The following table reports calculated change in volume per atom, substitution energy and distance to the site's neighbours for 11 aluminium-doped crystals, obtained with PET-OMat-S in UPET 0.3.1.

```
crystal     crystal structure                      defect  change in volume (%)  substitution energy (eV)  mean distance to neighbours (Å)
Y2Si2O7                  C2/m  Al-doped, cell of 33 atoms                  1.30                     1.759                             1.76
Y5Si3                P6_3/mcm  Al-doped, cell of 32 atoms                  0.83                     1.130                             3.22
Ca5Si3                 I4/mcm  Al-doped, cell of 32 atoms                  1.37                     0.847                             3.33
ZrTi3Si4               Cmc2_1  Al-doped, cell of 32 atoms                  0.80                     0.829                             2.66
Si7Ge3                    R3m  Al-doped, cell of 30 atoms                  0.68                     0.605                             2.44
TaW3Si8                  Cmmm  Al-doped, cell of 36 atoms                  0.44                     0.255                             2.67
ThLaPt4Si4               Cmmm  Al-doped, cell of 30 atoms                  0.71                     0.005                             2.55
CoNi2Si6                P-3m1  Al-doped, cell of 36 atoms                  0.56                    -0.272                             2.56
CuGe2As3                   Cc  Al-doped, cell of 36 atoms                 -0.38                    -0.736                             2.48
Co                        fcc  Al-doped, cell of 27 atoms                  0.66                    -0.916                             2.54
GaIr                CsCl type  Al-doped, cell of 32 atoms                 -0.25                    -1.084                             2.63
```

Values of the substitution energy span the interval between -1.084 eV, found for Al-doped GaIr, and 1.759 eV, found for Al-doped Y2Si2O7. The change in volume per atom and the substitution energy are positively correlated: where the change in volume per atom is larger, the substitution energy is usually higher too. This trend is not without exceptions. Al-doped Co has a larger change in volume per atom than Al-doped TaW3Si8 (0.66 % against 0.44 %), yet its substitution energy is lower (-0.916 eV against 0.255 eV). A mean substitution energy of 0.645 eV is found for the 8 crystals that contain silicon, and one of -0.912 eV for all others.

Only neutral defects are considered here, and the energies assume that atoms are exchanged with the pure elements.